### Computed shear modulus and lattice parameter a of crystals of the CsCl type

Here we have 12 crystals of the CsCl type, and the table gives their shear modulus and lattice parameter a as we calculate them with PET-MAD-S 1.6 in UPET.

| crystal | shear modulus (GPa) | a (Å) |
|---|---|---|
| ZnCu | 35.08 | 2.92 |
| GaNi | 39.57 | 2.88 |
| CsBr | 9.85 | 4.32 |
| LiPb | 10.25 | 3.54 |
| LuAu | 30.66 | 3.49 |
| AlPd | 55.16 | 3.05 |
| TaNb | 26.08 | 3.31 |
| LuHg | 30.35 | 3.62 |
| NbW | 57.45 | 3.24 |
| BeAu | 42.44 | 2.97 |
| AuSn | 3.54 | 3.51 |
| SiSn | 5.20 | 3.47 |

NbW has the highest shear modulus in the table, 57.45 GPa, and AuSn has the lowest, 3.54 GPa. When the lattice parameter a goes up, the shear modulus mostly goes down. Take LuHg and SiSn. The lattice parameter a of LuHg is larger, 3.62 Å against 3.47 Å, but its shear modulus, 30.35 GPa, is higher than that of SiSn, 5.20 GPa. We also see it for NbW compared with ZnCu: NbW has the larger lattice parameter a, 3.24 Å to 2.92 Å, while its shear modulus of 57.45 GPa is higher than the 35.08 GPa we get for ZnCu. Compare LuAu and SiSn. Their lattice parameter a is nearly equal (3.49 Å and 3.47 Å), while their shear modulus is clearly apart (30.66 GPa and 5.20 GPa).